**Table of density of states near the Fermi level and maximum atomic spin moment for point defects in crystals that contain iron**

Data: density of states near the Fermi level and maximum atomic spin moment of 11 point defects in crystals that contain iron, each value calculated in GPAW with LDA. The structures used here are those relaxed with PBEsol.

<table>
<tr><th>crystal</th><th>crystal structure</th><th>defect</th><th>DOS within 0.4 eV of the Fermi level (states/eV per atom)</th><th>max. spin moment of an atom (μB)</th></tr>
<tr><td>Li2MnFeO4</td><td>Pmm2</td><td>25% Mg</td><td>0.45</td><td>3.63</td></tr>
<tr><td>GaFe3</td><td>Cu3Au type</td><td>25% Zn</td><td>0.83</td><td>2.16</td></tr>
<tr><td>FeGe</td><td>P6/mmm</td><td>11.1% Si</td><td>0.85</td><td>1.29</td></tr>
<tr><td>Fe5Co3</td><td>Im-3m</td><td>Fe vacancy (next to 8 Fe), cell of 31 atoms</td><td>0.89</td><td>2.61</td></tr>
<tr><td>MnFe2Ni9</td><td>P4/mmm</td><td>11.1% Li</td><td>0.90</td><td>3.03</td></tr>
<tr><td>Fe3Sn</td><td>Fm-3m</td><td>Pb-doped, cell of 32 atoms</td><td>0.94</td><td>2.50</td></tr>
<tr><td>Fe</td><td>bcc</td><td>Ge-doped, cell of 32 atoms</td><td>1.00</td><td>2.11</td></tr>
<tr><td>Fe9CoPt2</td><td>P2/m</td><td>11.1% Mn</td><td>1.01</td><td>2.81</td></tr>
<tr><td>FeCo</td><td>CsCl type</td><td>Rh-doped, cell of 32 atoms</td><td>1.01</td><td>2.59</td></tr>
<tr><td>FeCo2B</td><td>Pnma</td><td>25% Mn</td><td>1.04</td><td>2.33</td></tr>
<tr><td>Fe3Pt</td><td>Cu3Au type</td><td>Pb-doped, cell of 32 atoms</td><td>1.29</td><td>2.39</td></tr>
</table>

The maximum atomic spin moment does not follow the density of states near the Fermi level in any evident way in this table.